The table below lists the band gaps I have calculated so far for 9 crystals of space group Pm, using r2SCAN+D3(BJ) in the unnamed code. The starting point was a set of structures relaxed earlier with r2SCAN. Unlike the other columns, the mean atomic mass needs no calculation beyond the formula.

| crystal | band gap (eV) | mean atomic mass (u) |
|---|---|---|
| Ba4ClF7 | 6.72 | 60 |
| ZrHf3Si2C2 | 0.00 | 88 |
| Cs4Sn4Br5Cl7 | 3.23 | 83 |
| AlCu3Ag3Sn | 0.00 | 82 |
| ScZrAg3Hg3 | 0.00 | 133 |
| ScAl2GaN4 | 3.72 | 28 |
| Ca4ClF7 | 6.63 | 27 |
| Zr3HfSi2C2 | 0.00 | 67 |
| Mg4ClF7 | 5.14 | 22 |

Although Cs4Sn4Br5Cl7 (83 u) and AlCu3Ag3Sn (82 u) are nearly equal in mean atomic mass, they differ clearly in band gap, with 3.23 eV and 0.00 eV respectively. As far as I can see, the band gap tends to run against the mean atomic mass: where the mean atomic mass is higher, the band gap is usually smaller.

The trend fails for Ba4ClF7 and Mg4ClF7. Ba4ClF7 leads in mean atomic mass, 60 u to 22 u, and yet its band gap of 6.72 eV is larger than the 5.14 eV of Mg4ClF7. For the 3 entries that contain fluorine, I get a mean band gap of 6.16 eV. The other crystals give a mean of 1.16 eV.